Using optB88-vdW in CP2K 2026.2, we calculated the minimum optical phonon frequency, shear modulus, elastic constant C33 and lattice parameter a of 8 crystals of the CdI2 type, which the table below summarizes.

| crystal | min. optical phonon at Γ (cm⁻¹) | shear modulus (GPa) | C33 (GPa) | a (Å) |
|---|---|---|---|---|
| PtS2 | 286.45 | 38 | 32.0 | 3.596 |
| SiSe2 | 125.20 | 24 | 33.9 | 3.541 |
| SnSe2 | 117.28 | 17 | 27.5 | 3.937 |
| SiS2 | 229.27 | 33 | 40.3 | 3.314 |
| LiAu2 | 32.80 | 23 | 132.1 | 2.876 |
| TiSe2 | 120.26 | 22 | 36.7 | 3.563 |
| SiO2 | 526.64 | 57 | 60.3 | 2.705 |
| HfTe2 | 93.77 | 19 | 33.4 | 4.005 |

Values of the elastic constant C33 lie between 27.5 GPa, for SnSe2, and 132.1 GPa, for LiAu2. A higher elastic constant C33 is, in most cases, accompanied by a smaller lattice parameter a. The trend does not hold for LiAu2 and SiO2. Although the elastic constant C33 of LiAu2 is higher (132.1 GPa compared with 60.3 GPa), its lattice parameter a is larger, at 2.876 Å against 2.705 Å. Going down the group (SiO2 60.3 GPa, SiS2 40.3 GPa, SiSe2 33.9 GPa), the elastic constant C33 decreases at every step.